### Density and effective hole mass in a set of crystals of space group P2_1/c

All 7 crystals of space group P2_1/c in the table were run with r2SCAN in VASP, and the columns give density and effective hole mass.

| crystal | density (g/cm³) | hole mass (mₑ) |
|---|---|---|
| HfSiO4 | 7.6 | 2.03 |
| Ge2O3 | 5.9 | 1.72 |
| SnSiO4 | 6.0 | 1.44 |
| InAgBr4 | 5.1 | 1.31 |
| LuScAl2O6 | 5.5 | 1.28 |
| LuScAl2S6 | 3.9 | 0.69 |
| LuScAl2Se6 | 5.3 | 0.45 |

Mostly, the crystals with a higher density also show a larger effective hole mass. Compare SnSiO4 with Ge2O3: SnSiO4 has the higher density, 6.0 g/cm³ against 5.9 g/cm³, while its effective hole mass of 1.44 mₑ is smaller than the 1.72 mₑ of Ge2O3. Of all entries, HfSiO4 shows the largest effective hole mass, 2.03 mₑ, and LuScAl2Se6 the smallest, 0.45 mₑ. Each heavier member of the group gives a smaller value of effective hole mass: LuScAl2O6 1.28 mₑ, LuScAl2S6 0.69 mₑ, LuScAl2Se6 0.45 mₑ. Mean effective hole mass: 0.81 mₑ for the 3 crystals that contain lutetium, 1.62 mₑ for all the others.